# Table of electron affinity, ionisation energy and band gap for films with (110) faces

This table holds 6 films with (110) faces. For each one it gives the electron affinity, ionisation energy and band gap, as calculated with HSE06@PBE in GPAW 26.7.0. The atomic positions and cells had been relaxed with PBE before these runs.

| crystal | crystal structure | film | electron affinity (eV) | ionisation energy (eV) | band gap (eV) |
|---|---|---|---|---|---|
| BN(110) | zinc blende | 7.7 Å | 3.58 | 7.51 | 3.9 |
| AlAs(110) | zinc blende | 6.1 Å | 4.82 | 5.77 | 0.9 |
| SiO2(110) | – | 12 Å, O at the surface | 3.90 | 9.51 | 5.6 |
| ZnSe(110) | zinc blende | 8.1 Å | 3.67 | 6.42 | 2.8 |
| CdS(110) | – | 15 Å, S at the surface | 4.39 | 6.64 | 2.2 |
| SiC(110) | zinc blende | 12.4 Å, H-capped | 2.91 | 5.67 | 2.8 |

Crystals with a higher ionisation energy mostly have a larger band gap as well. There are exceptions. Compare CdS(110) and SiC(110): ionisation energy 6.64 eV and 5.67 eV, band gap 2.2 eV and 2.8 eV. Here the crystal with the higher ionisation energy has the smaller band gap, against the trend. SiO2(110) has the largest band gap in the table, 5.6 eV. AlAs(110) has the smallest, 0.9 eV.